**Band gaps in crystals that contain oxygen, calculated values**

This entry gives band gaps for 15 crystals that contain oxygen. The values come from PBE calculations in CP2K 2026.2. Structures were relaxed with PBEsol before these calculations. The mean atomic mass is not a calculated result. It follows from the formula.

<table>
<tr><th>crystal</th><th>band gap (eV)</th><th>mean atomic mass (u)</th></tr>
<tr><td>MoTeO6 (P2_1/m)</td><td>0.00</td><td>40</td></tr>
<tr><td>Sr2TiRuO6 (P4/mmm)</td><td>0.00</td><td>42</td></tr>
<tr><td>IrWO4 (Cmmm)</td><td>0.00</td><td>73</td></tr>
<tr><td>TiNbO4 (I-4m2)</td><td>0.00</td><td>34</td></tr>
<tr><td>Ca2TiReO6 (Fm-3m)</td><td>0.00</td><td>41</td></tr>
<tr><td>TiIrO4 (Cmmm)</td><td>0.00</td><td>51</td></tr>
<tr><td>RhWMo2O8 (Cmm2)</td><td>0.00</td><td>51</td></tr>
<tr><td>Zn3CdO4 (P3m1)</td><td>0.21</td><td>47</td></tr>
<tr><td>Ba2ScNbO6 (P4/mmm)</td><td>0.49</td><td>51</td></tr>
<tr><td>BaSn2PbO6 (I4mm)</td><td>0.94</td><td>68</td></tr>
<tr><td>GaInO3 (R3)</td><td>1.65</td><td>47</td></tr>
<tr><td>Ta3NbO10 (Cm)</td><td>1.91</td><td>57</td></tr>
<tr><td>LaYAl2O6 (P4/mmm)</td><td>3.08</td><td>38</td></tr>
<tr><td>GeO2 (Pccn)</td><td>3.27</td><td>35</td></tr>
<tr><td>ZrHf3O8 (Pmmm)</td><td>3.65</td><td>63</td></tr>
</table>

The 4 crystals that contain titanium have a mean band gap of 0.00 eV. The others have a mean band gap of 1.38 eV. In this table, band gap and mean atomic mass show no clear relation.